Results for crystals that contain molybdenum: density, maximum zone-centre phonon frequency without LO shift, elastic constant C44 and Debye temperature

Below are the density, maximum zone-centre phonon frequency without LO shift, elastic constant C44 and Debye temperature of 19 crystals that contain molybdenum. None of these values is measured: each was calculated with PET-MAD-S 1.6, using UPET.

| crystal | density (g/cm³) | max. phonon at Γ, no LO shift (cm⁻¹) | C44 (GPa) | elastic Debye temperature (K) |
|---|---|---|---|---|
| Ti3Mo3C2N4 (P-3m1) | 6.942 | 684.3 | 181.9 | 760 |
| WMoSiB (P3m1) | 10.172 | 683.6 | 206.5 | 518 |
| NbRuMoC (P-6m2) | 9.448 | 639.6 | 64.3 | 466 |
| NbMoCN (R3m) | 8.238 | 635.8 | 100.1 | 497 |
| TaMo2CN2 (P-6m2) | 10.912 | 631.2 | 143.6 | 581 |
| TiMo3CN3 (P3m1) | 8.035 | 611.1 | 175.4 | 676 |
| HfNb2Mo3N6 (P3m1) | 9.609 | 552.2 | 247.3 | 660 |
| MoSiAs (P4/nmm) | 7.288 | 484.6 | 126.4 | 505 |
| Ru2Mo2P3C (P3m1) | 7.893 | 446.5 | 157.7 | 528 |
| V3W2MoSi3 (I4mm) | 9.329 | 378.3 | 83.7 | 453 |
| TaMoSi2 (R-3m) | 8.556 | 368.8 | 117.7 | 356 |
| AlGaMo6 (Pm-3) | 9.212 | 331.9 | 99.4 | 479 |
| Li2MoGeSe6 (R-3) | 5.389 | 313.9 | 15.4 | 235 |
| Mo4Ge3Sn (R3m) | 8.407 | 305.6 | 36.9 | 258 |
| TiRu2Mo (P4/mmm) | 9.836 | 286.4 | 81.4 | 371 |
| TiMo2 (I4/mmm) | 8.308 | 261.6 | 63.3 | 393 |
| Cu5Mo (P6_322) | 9.300 | 241.5 | 32.1 | 341 |
| Ta2W2Mo (I4mm) | 16.489 | 213.0 | 79.9 | 283 |
| NaMoSe3 (cubic perovskite) | 4.763 | 192.5 | 10.3 | 116 |

On the whole, the Debye temperature is higher where the elastic constant C44 is higher. TaMoSi2 and NbRuMoC go against this tendency. The elastic constant C44 is higher for TaMoSi2 (117.7 GPa) than for NbRuMoC (64.3 GPa), whereas the Debye temperature of TaMoSi2, 356 K, is lower than that of NbRuMoC, 466 K. Of the crystals in the table, 5 contain nitrogen. Their mean Debye temperature is 635 K, whereas that of the rest is 379 K. Ti3Mo3C2N4 has the highest Debye temperature in the table, at 760 K, whereas the lowest Debye temperature belongs to NaMoSe3, at 116 K.